Table of band gap, density and mean nearest-neighbour distance for crystals of space group Pnma

The table lists the band gap, density and mean nearest-neighbour distance of 11 crystals of space group Pnma, calculated with PBEsol in VASP. The mean atomic mass is obtained from the formula alone and is not an outcome of the calculations.

| crystal | band gap (eV) | density (g/cm³) | mean atomic mass (u) | mean nearest-neighbour distance (Å) |
|---|---|---|---|---|
| AlHSe2 | 2.05 | 4.001 | 46.5 | 1.935 |
| NiGe | 0.00 | 8.312 | 65.7 | 2.324 |
| SrF2 | 7.15 | 4.784 | 41.9 | 2.452 |
| PdGe | 0.00 | 9.389 | 89.5 | 2.484 |
| PtGe | 0.00 | 13.743 | 133.9 | 2.487 |
| HfSi | 0.00 | 10.283 | 103.3 | 2.568 |
| Ta2As3 | 0.00 | 11.097 | 117.3 | 2.610 |
| Ba2CdSe3 | 1.63 | 5.709 | 104.0 | 2.842 |
| SrCaSi | 0.35 | 2.941 | 51.9 | 3.085 |
| K2Te3 | 0.65 | 4.195 | 92.2 | 3.108 |
| RbCaI3 | 3.36 | 4.161 | 101.2 | 3.202 |

The mean band gap is 0.00 eV for the 3 crystals that contain germanium and 1.90 eV for all others. In most of the table, where the density is higher, the band gap is smaller. SrF2 and SrCaSi run against this tendency. Although the density of SrF2 is higher, 4.784 g/cm³ as against 2.941 g/cm³, its band gap (7.15 eV) is larger than that of SrCaSi (0.35 eV). The band gaps given here were calculated with PBEsol and are therefore usually smaller than measured ones.